Elastic constant C11 and longitudinal speed of sound of crystals of two elements

The elastic constant C11 and longitudinal speed of sound of 8 crystals of two elements were calculated with PET-MAD-S 1.6, using UPET 0.3.1, and are given in the table. Mean atomic mass is not a calculated result. It follows from the formula.

<table>
<tr><th>crystal</th><th>structure</th><th>C11 (GPa)</th><th>mean atomic mass (u)</th><th>longitudinal speed of sound (km/s)</th></tr>
<tr><td>NbSi2</td><td>P6_222</td><td>341</td><td>49.7</td><td>7.920</td></tr>
<tr><td>InC</td><td>rock salt</td><td>247</td><td>63.4</td><td>5.374</td></tr>
<tr><td>ZrAg</td><td>P4/nmm</td><td>132</td><td>99.5</td><td>4.372</td></tr>
<tr><td>Ta7Ir</td><td>Pm-3</td><td>300</td><td>182.4</td><td>3.989</td></tr>
<tr><td>GaTe</td><td>rock salt</td><td>100</td><td>98.7</td><td>3.804</td></tr>
<tr><td>AgPt</td><td>P4/mmm</td><td>239</td><td>151.5</td><td>3.585</td></tr>
<tr><td>SnSe2</td><td>Fd-3m</td><td>59</td><td>92.2</td><td>3.494</td></tr>
<tr><td>BaSb2</td><td>P6/mmm</td><td>69</td><td>127.0</td><td>2.978</td></tr>
</table>

NbSi2 has the highest longitudinal speed of sound at 7.920 km/s. BaSb2 has the lowest longitudinal speed of sound at 2.978 km/s. A higher elastic constant C11 generally goes with a higher longitudinal speed of sound here, though not in every case. Compare Ta7Ir and InC. Ta7Ir has a higher elastic constant C11 (300 GPa vs 247 GPa), but its longitudinal speed of sound is lower: 3.989 km/s vs 5.374 km/s.